Calculated formation energy, maximum atomic spin moment and effective hole mass of crystals of space group Fm-3m

Calculated values of formation energy, maximum atomic spin moment and effective hole mass are given below for 6 crystals of space group Fm-3m. All calculations were performed with PBEsol in VASP.

| crystal | formation energy (eV/atom) | max. spin moment of an atom (μB) | hole mass (mₑ) |
|---|---|---|---|
| Ca2NiMoO6 | -2.2373 | 1.55 | 0.6 |
| NiMoPb2O6 | -1.4409 | 1.57 | 0.7 |
| Cs2ReCl6 | -1.3859 | 2.29 | 2.5 |
| Na2ReCl6 | -1.1208 | 2.29 | 1.5 |
| K2ReCl6 | -1.3098 | 2.29 | 1.7 |
| ZrVCl6 | -1.4947 | 2.42 | 2.6 |

ZrVCl6 shows the largest effective hole mass of the table and Ca2NiMoO6 the smallest. Where the maximum atomic spin moment is larger, the effective hole mass is usually larger too.